The mean nearest-neighbour distance and surface energy of films that contain arsenic

This table gives the mean nearest-neighbour distance and surface energy for 17 films that contain arsenic. The values come from calculations with PET-MAD-S 1.6, done in UPET 0.3.1.

| crystal | crystal structure | film | mean nearest-neighbour distance (Å) | surface energy (J/m²) |
|---|---|---|---|---|
| AlGaAsN(11-20) | P3m1 | 3.5 Å | 1.9551 | 0.149 |
| Al2B3As5(100) | C2 | 12.4 Å | 2.1685 | 1.563 |
| GaInAsP(11-20) | P3m1 | 6.2 Å | 2.4095 | 0.655 |
| AlAs(110) | zinc blende | 12.2 Å | 2.4380 | 0.846 |
| Al4GaSbAs4(11-20) | R3m | 8.2 Å | 2.4515 | 0.746 |
| Ga3InAs4(010) | Cm | 10.4 Å | 2.4628 | 0.544 |
| NaFeAs(100) | P4/nmm | 9.7 Å | 2.4944 | 1.164 |
| In2CuAsSe2(100) | I-4m2 | 6.3 Å | 2.5043 | 0.572 |
| AlIn2As3(100) | Imm2 | 6.3 Å | 2.5120 | 0.697 |
| ScAlIn2As4(11-20) | P3m1 | 10.6 Å | 2.5486 | 0.617 |
| SrCu2As2(101) | I4/mmm | 11.6 Å | 2.5556 | 0.711 |
| Cd2AsCl(11-20) | P3m1 | 9.0 Å | 2.5571 | 0.200 |
| Ca4As2O(100) | I4/mmm | 6.7 Å | 2.5579 | 1.123 |
| SrPd2As2(100) | I4/mmm | 6.7 Å | 2.6242 | 0.858 |
| In2SbAs(010) | Cm | 20.1 Å | 2.6841 | 0.493 |
| YScAs2(110) | P4/mmm | 5.6 Å | 2.7523 | 0.738 |
| Ca4AsPI2(010) | C2/m | 6.5 Å | 2.8950 | 0.802 |

The surface energy ranges from 0.149 J/m² for AlGaAsN(11-20) to 1.563 J/m² for Al2B3As5(100). In this table, the surface energy and the mean nearest-neighbour distance show no clear relation.